# Table of mean nearest-neighbour distance and minimum direct gap for films that contain tellurium

The table below lists the mean nearest-neighbour distance and minimum direct gap of 15 films that contain tellurium. All values were calculated with PBEsol in GPAW 26.7.0.

```
crystal           crystal structure    film  mean nearest-neighbour distance (Å)  minimum direct gap (eV)
TaBiTe4(100)                 Pmn2_1   7.7 Å                                 2.71                    0.558
MgTe(10-10)                wurtzite   7.9 Å                                 2.72                    2.493
CdSnPbTe3(11-20)               P3m1   4.4 Å                                 2.88                    1.002
GaAuTe2(11-20)                  R3m   8.9 Å                                 2.62                    0.640
Cd3Te2Se(100)                 I-4m2   4.5 Å                                 2.65                    1.767
ZnCdHgTe3(100)                 Imm2   4.5 Å                                 2.66                    1.631
ZnCdTe2(11-20)                  R3m   8.9 Å                                 2.64                    1.598
BaTe(110)                 rock salt   9.8 Å                                 3.36                    1.713
TeSe(100)                        C2  22.3 Å                                 2.61                    0.481
CdPbTeSe(11-20)                 R3m   6.4 Å                                 2.73                    1.781
Cs2TeCl6(111)                 Fm-3m   6.0 Å                                 2.76                    2.966
Ge3TeSeS(010)                    Cm   5.9 Å                                 2.48                    0.740
PbTe(110)                 rock salt   9.2 Å                                 3.03                    0.891
Al2TeC(11-20)                   R3m   3.6 Å                                 2.06                    1.597
Zn2TeS(11-20)                   R3m   4.0 Å                                 2.33                    2.644
```

Sorting the crystals by minimum direct gap leaves their mean nearest-neighbour distances without a recognizable pattern. The mean nearest-neighbour distance ranges from 2.06 Å for Al2TeC(11-20) to 3.36 Å for BaTe(110).